# Crystals that contain gallium compared by density, formation energy and Fermi velocity

For 14 crystals that contain gallium we tabulate the density, formation energy and Fermi velocity. These are computed results, obtained with PBEsol using VASP. The column of mean atomic masses needs no calculation, since it comes straight from the formula.

| crystal | mean atomic mass (u) | density (g/cm³) | formation energy (eV/atom) | mean Fermi velocity (×10⁵ m/s) |
|---|---|---|---|---|
| SrAlGa (P-6m2) | 61.44 | 3.9 | −0.374 | 4.7 |
| GaBi (R-3m) | 139.35 | 9.1 | 0.149 | 11.7 |
| LaMgGa (P-6m2) | 77.65 | 5.2 | −0.373 | 2.9 |
| GaBSbAs (Immm) | 69.30 | 6.3 | 0.732 | 9.4 |
| GaSe (zinc blende) | 74.35 | 4.4 | −0.161 | 4.0 |
| TiGaCo2 (P4/mmm) | 58.86 | 8.2 | −0.481 | 2.6 |
| GaBiSbP (Pmm2) | 107.86 | 6.7 | 0.101 | 5.3 |
| GaSi (zinc blende) | 48.90 | 3.7 | 0.318 | 7.7 |
| MnGaPt (half-Heusler) | 106.58 | 10.4 | −0.200 | 3.0 |
| GaCoCu2 (P4mm) | 63.94 | 9.2 | −0.044 | 3.8 |
| GaTlBi2 (P-4m2) | 173.02 | 10.4 | 0.064 | 6.3 |
| Ga2SbP (R-3m) | 73.05 | 6.2 | −0.037 | 9.4 |
| GaSn (wurtzite) | 94.22 | 5.7 | 0.164 | 8.9 |
| GaAgSO (P3m1) | 56.41 | 5.8 | −0.553 | 2.6 |

As a general trend, a crystal with a higher formation energy tends to have a higher Fermi velocity too. The trend does not hold for GaSi and Ga2SbP. Although the formation energy of GaSi is higher (0.318 eV/atom against −0.037 eV/atom), its Fermi velocity of 7.7 ×10⁵ m/s is lower than the 9.4 ×10⁵ m/s of Ga2SbP. The tendency fails too for MnGaPt relative to SrAlGa. The formation energy of MnGaPt is higher (−0.200 eV/atom and −0.374 eV/atom respectively), but its Fermi velocity is lower (3.0 ×10⁵ m/s and 4.7 ×10⁵ m/s respectively). If we separate out the 3 crystals that contain antimony, their mean Fermi velocity comes to 8.0 ×10⁵ m/s, compared with 5.3 ×10⁵ m/s for the rest.